Calculation of lattice parameter a and density for crystals of the WC type

The table lists the lattice parameter a and density of 8 crystals of the WC type, as calculated at the WC level with GPAW 26.7.0. Unlike the other quantities, the mean atomic mass follows from the composition alone and was not obtained from the calculations.

| crystal | mean atomic mass (u) | a (Å) | density (g/cm³) |
|---|---|---|---|
| TaN | 97 | 2.930 | 15.14 |
| NbN | 53 | 2.933 | 8.35 |
| BP | 21 | 2.992 | 3.37 |
| TaP | 106 | 3.295 | 11.27 |
| WC | 98 | 2.903 | 15.75 |
| NbS | 62 | 3.270 | 6.82 |
| AgPt | 151 | 2.768 | 15.94 |
| NbC | 52 | 3.027 | 7.68 |

Crystals with a higher density tend to have a smaller lattice parameter a. A departure from this tendency is seen for TaP and BP. Although the density of TaP (11.27 g/cm³) is higher than that of BP (3.37 g/cm³), its lattice parameter a is larger, at 3.295 Å against 2.992 Å. The lattice parameter a ranges from 2.768 Å for AgPt to 3.295 Å for TaP.